Computed elastic constant C44 and elastic constant C12 of crystals of space group P-6m2

We compute the elastic constant C44 and elastic constant C12 of 9 crystals of space group P-6m2 with PBE+D3(BJ), using the unnamed code, and collect the results in the table. The formula alone fixes the mean atomic mass, so the calculations do not affect it.

```json
[
  {"crystal": "WMoTe4", "C44 (GPa)": 31, "mean atomic mass (u)": 131.70, "C12 (GPa)": 27},
  {"crystal": "TaTeS", "C44 (GPa)": 16, "mean atomic mass (u)": 113.54, "C12 (GPa)": 65},
  {"crystal": "NbWTe2S2", "C44 (GPa)": 22, "mean atomic mass (u)": 99.34, "C12 (GPa)": 50},
  {"crystal": "WMoSe4", "C44 (GPa)": 23, "mean atomic mass (u)": 99.28, "C12 (GPa)": 39},
  {"crystal": "ZrWTe2S2", "C44 (GPa)": 12, "mean atomic mass (u)": 99.06, "C12 (GPa)": 49},
  {"crystal": "TaNbW2Se4S4", "C44 (GPa)": 15, "mean atomic mass (u)": 90.47, "C12 (GPa)": 49},
  {"crystal": "WMoS4", "C44 (GPa)": 21, "mean atomic mass (u)": 68.01, "C12 (GPa)": 54},
  {"crystal": "NbReS4", "C44 (GPa)": 16, "mean atomic mass (u)": 67.89, "C12 (GPa)": 63},
  {"crystal": "WMoO4", "C44 (GPa)": 10, "mean atomic mass (u)": 57.30, "C12 (GPa)": 174}
]
```

Where the elastic constant C44 is higher, the mean atomic mass is usually higher too. An exception is NbReS4, whose elastic constant C44 of 16 GPa is higher than that of ZrWTe2S2 (12 GPa), while its mean atomic mass, 67.89 u, is lower than that of ZrWTe2S2, 99.06 u. Of all entries, WMoTe4 has the highest elastic constant C44, at 31 GPa, and WMoO4 has the lowest, at 10 GPa.

Some of these crystals exist only on paper, and calculations like these do not reveal whether every one of them can be made.